## Numerical experiment: mean nearest-neighbour distance and effective electron mass of crystals that contain bismuth

In this experiment 19 crystals that contain bismuth were calculated with r2SCAN+D3(BJ) in VASP 6.6.1, and their mean nearest-neighbour distance and effective electron mass are set out below.

```
crystal             mean nearest-neighbour distance (Å)  electron mass (mₑ)
Bi2Te3 (R-3m)                                     3.100                0.12
Bi3SbTe6 (Pm)                                     3.059                0.12
BiSbI6 (P312)                                     3.041                0.40
BiSb3Te5Se (R3m)                                  3.021                0.13
BiTeBr (Pnma)                                     3.007                0.27
BiAsTe2Se (R3m)                                   2.917                0.13
BiSeI (Pnma)                                      2.891                0.31
Bi4TeSe3S2 (Cm)                                   2.886                0.16
BiBr3 (P2_1/c)                                    2.875                0.67
BiSbSe3 (Cm)                                      2.838                0.15
Bi2Sb2TeSe2S3 (Pm)                                2.811                0.18
Bi4SeS3Cl4 (Pm)                                   2.735                0.63
Bi2S3 (Pnnm)                                      2.623                0.21
BiBrO (P4/nmm)                                    2.609                0.37
Bi2BrClO2 (P4mm)                                  2.585                0.37
Zn3Bi2S2Cl8 (C2/m)                                2.535                0.78
BiSb3S6 (Cm)                                      2.513                0.31
Li2Bi2SO3 (Imm2)                                  2.235                1.22
TaBiC2 (P6_3mc)                                   2.118                0.52
```

Zn3Bi2S2Cl8 and BiSb3S6 are close in mean nearest-neighbour distance, at 2.535 Å and 2.513 Å, yet distinctly apart in effective electron mass, at 0.78 mₑ and 0.31 mₑ. The mean nearest-neighbour distance and the effective electron mass broadly run against each other: crystals whose mean nearest-neighbour distance is larger mostly have a smaller effective electron mass. An exception is BiSbI6: its mean nearest-neighbour distance is larger than that of BiSbSe3 (3.041 Å against 2.838 Å), yet its effective electron mass is larger (0.40 mₑ against 0.15 mₑ).